# Table of density of states near the Fermi level and formation energy for crystals of space group R-3m

For 14 crystals of space group R-3m, the density of states near the Fermi level and formation energy were calculated with r2SCAN, using VASP, and the results are collected in the following table. The column with the mean atomic mass requires no calculation, since it is determined by the formula alone.

| crystal | DOS within 0.2 eV of the Fermi level (states/eV per atom) | formation energy (eV/atom) | mean atomic mass (u) |
|---|---|---|---|
| CuBiH4 | 0.237 | 0.61 | 46.1 |
| SnBi | 0.567 | 0.27 | 163.8 |
| ZrAg | 0.994 | 0.13 | 99.5 |
| GaAlSb2 | 0.528 | 0.05 | 85.1 |
| AlAg4 | 0.270 | −0.01 | 91.7 |
| Nb4WSi5 | 0.593 | −0.07 | 69.6 |
| TaMo | 0.763 | −0.12 | 138.4 |
| IrMo | 0.758 | −0.12 | 144.1 |
| Al2Cu5Pt | 0.244 | −0.30 | 70.8 |
| MgGa3Ni4 | 0.420 | −0.37 | 58.5 |
| Ta2WB6 | 0.344 | −0.45 | 67.8 |
| Li4PbP2 | 0.306 | −0.47 | 42.4 |
| Y4CdAgHg2 | 0.602 | −0.50 | 122.1 |
| Zr2AlRh4Pb | 0.569 | −0.82 | 103.5 |

As the mean atomic mass increases, the density of states near the Fermi level mostly increases too. SnBi and ZrAg form an exception: with mean atomic mass values of 163.8 u and 99.5 u, the density of states near the Fermi level of SnBi (0.567 states/eV per atom) is lower than that of ZrAg (0.994 states/eV per atom). Likewise, AlAg4 has a higher mean atomic mass than Nb4WSi5, 91.7 u as opposed to 69.6 u, but its density of states near the Fermi level of 0.270 states/eV per atom is lower than that of Nb4WSi5, which is 0.593 states/eV per atom.